## Single layers: energy above the bulk, mean nearest-neighbour distance and band gap

Tabulated are calculated energy above the bulk, mean nearest-neighbour distance and band gap (PBE+D3(BJ), the unnamed code) for 11 single layers.

```
crystal	energy above the bulk (J/m²)	mean nearest-neighbour distance (Å)	band gap (eV)
LaTbTe6	0.55	3.14	0.000
Sn4Se7S	0.36	2.69	0.764
WTe2	0.57	2.75	0.000
LaBiI2O2	0.32	2.73	1.698
AlPd5I2	0.59	2.70	0.000
TaBiS4	0.41	2.49	0.000
TaSnSe4	0.44	2.62	0.000
HfTeS	0.43	2.66	0.000
NaTiWO4	0.67	2.07	0.000
BaZrTe6	0.54	3.09	0.000
GaInTe2	0.30	2.70	1.349
```

Crystals with a higher energy above the bulk mostly have a smaller band gap. Counter to this, the band gap of LaBiI2O2 (1.698 eV) is larger than that of GaInTe2 (1.349 eV), although LaBiI2O2 has the higher energy above the bulk (0.32 J/m² against 0.30 J/m²). NaTiWO4 has the highest energy above the bulk (0.67 J/m²), GaInTe2 the lowest (0.30 J/m²).